# The formation energy, mean nearest-neighbour distance, minimum optical phonon frequency and maximum zone-centre phonon frequency without LO shift of crystals that contain titanium

Here are 14 crystals that contain titanium, each with its formation energy, mean nearest-neighbour distance, minimum optical phonon frequency and maximum zone-centre phonon frequency without LO shift as calculated using PET-OMat-S in UPET 0.3.1.

| crystal | formation energy (eV/atom) | mean nearest-neighbour distance (Å) | min. optical phonon at Γ (cm⁻¹) | max. phonon at Γ, no LO shift (cm⁻¹) |
|---|---|---|---|---|
| Ti3SnS8 (P-4m2) | -0.76 | 2.42 | -103.88 | 377 |
| ZrTi2Mo2N5 (C2/m) | -1.17 | 2.09 | -95.93 | 670 |
| Ti7Nb2 (P-6m2) | 0.04 | 2.72 | -88.95 | 247 |
| TiAl8Cu3 (C222) | -0.05 | 2.58 | -73.63 | 387 |
| Ti4FeS8 (F-43m) | -1.18 | 2.35 | 43.63 | 367 |
| TiNb2Cu6Pt (P4mm) | -0.07 | 2.61 | 50.29 | 248 |
| Ti2TaNbCo8 (P3m1) | -0.25 | 2.48 | 50.98 | 361 |
| TiGa3 (I4/mmm) | -0.36 | 2.69 | 94.31 | 256 |
| Ti2NiWSi4 (Pm) | -0.39 | 2.42 | 105.47 | 449 |
| Ti2NiMo (P4/mmm) | -0.28 | 2.67 | 117.90 | 295 |
| TiNbV2N4 (P3m1) | -1.17 | 2.01 | 127.72 | 695 |
| Ti3Sn (Fm-3m) | -0.20 | 2.86 | 158.51 | 243 |
| TiNbAsC (R3m) | -0.69 | 2.32 | 161.85 | 585 |
| HfTi2C3 (Immm) | -0.87 | 2.19 | 199.52 | 651 |

A larger mean nearest-neighbour distance tends to go with a higher formation energy in this table. The comparison of TiGa3 with TiAl8Cu3 goes against the trend. With 2.69 Å to 2.58 Å, TiGa3 has the larger mean nearest-neighbour distance, but with -0.36 eV/atom to -0.05 eV/atom, its formation energy is the lower of the two. A similar mean nearest-neighbour distance need not mean a similar formation energy. Ti4FeS8 and TiNbAsC are all but level on mean nearest-neighbour distance, at 2.35 Å and 2.32 Å, but their formation energy comes to -1.18 eV/atom and -0.69 eV/atom respectively. In the table of phonon frequencies, a negative value stands for an imaginary frequency, which means the structure is not stable in this form.